## Computed mean nearest-neighbour distance, band gap and electron affinity for films with (010) faces that contain nitrogen

For 10 films with (010) faces that contain nitrogen, the mean nearest-neighbour distance, band gap and electron affinity were calculated with PBE using the unnamed code, and the results are given in the following table.

<table>
<tr><th>crystal</th><th>crystal structure</th><th>film</th><th>mean nearest-neighbour distance (Å)</th><th>band gap (eV)</th><th>electron affinity (eV)</th></tr>
<tr><td>GaIn3N4(010)</td><td>Cm</td><td>5.2 Å</td><td>2.0219</td><td>0.4</td><td>4.78</td></tr>
<tr><td>AlGa4InN6(010)</td><td>Cm</td><td>4.9 Å</td><td>1.8935</td><td>1.2</td><td>4.51</td></tr>
<tr><td>AlGaIn3Sb3N2(010)</td><td>Cm</td><td>8.0 Å</td><td>2.2310</td><td>0.4</td><td>4.24</td></tr>
<tr><td>ScAlIn2N4(010)</td><td>Cm</td><td>8.6 Å</td><td>1.9816</td><td>1.1</td><td>3.77</td></tr>
<tr><td>TaAlN2O(010)</td><td>Cc</td><td>6.1 Å</td><td>1.7961</td><td>1.3</td><td>3.72</td></tr>
<tr><td>YGaIn2N4(010)</td><td>Cm</td><td>7.1 Å</td><td>2.0305</td><td>0.9</td><td>3.60</td></tr>
<tr><td>Si2N2O(010)</td><td>Cmc2_1</td><td>11.1 Å</td><td>1.6600</td><td>3.1</td><td>3.48</td></tr>
<tr><td>AlBN2(010)</td><td>–</td><td>10 Å, Al at the surface</td><td>1.6643</td><td>2.1</td><td>3.10</td></tr>
<tr><td>TaNO(010)</td><td>P2_1/c</td><td>10.1 Å</td><td>1.9907</td><td>0.7</td><td>2.58</td></tr>
<tr><td>Sc3Al2N5(010)</td><td>Immm</td><td>4.4 Å</td><td>2.0904</td><td>1.2</td><td>2.53</td></tr>
</table>

Splitting the table gave a mean band gap of 0.8 eV for the 5 crystals that contain indium and of 1.7 eV for the others. The mean nearest-neighbour distance and the band gap generally moved in opposite directions: a larger mean nearest-neighbour distance mostly went with a smaller band gap. One exception was Sc3Al2N5(010), whose mean nearest-neighbour distance of 2.0904 Å was larger than the 1.9907 Å of TaNO(010), while its band gap, 1.2 eV, was larger than that of TaNO(010), 0.7 eV.